**Calculated volume per atom and density across crystals of space group I4/mmm**

VASP was used to compute the volume per atom and density of 13 crystals of space group I4/mmm with PBE. The table collects the results. One column needs no calculation. The mean atomic mass comes straight from the formula.

```
crystal	mean atomic mass (u)	volume per atom (Å³)	density (g/cm³)
Hf	178.5	22.45	13.20
Ta2Sn	160.2	19.32	13.77
TaAu2Mo2	153.4	18.73	13.60
Zn2Tl2Ag	129.5	23.70	9.07
WMo2	125.2	15.96	13.03
InSb	118.3	29.86	6.58
Zr2Pb2O3	92.1	17.09	8.95
ZrBr3	82.7	22.94	5.99
CoBr4	75.7	27.15	4.63
Sr3Be	68.0	39.38	2.87
PbO3	63.8	11.86	8.93
Li3Ta	50.4	16.46	5.09
CaBe3	16.8	13.83	2.02
```

At the top for density stands Ta2Sn, with 13.77 g/cm³. At the bottom stands CaBe3, with 2.02 g/cm³. There is a clear trend. A higher mean atomic mass tends to come with a higher density. A few crystals may break it. ZrBr3 and PbO3 go against the trend. The mean atomic mass is 82.7 u for ZrBr3 and 63.8 u for PbO3. But the density is 5.99 g/cm³ for ZrBr3 and 8.93 g/cm³ for PbO3, so it is lower for ZrBr3. ZrBr3 has the heavier atoms, but it is still less dense than PbO3. Density is the mean atomic mass over the volume per atom. The volume per atom of ZrBr3 is 22.94 Å³, and that of PbO3 is 11.86 Å³. The larger volume decides the matter.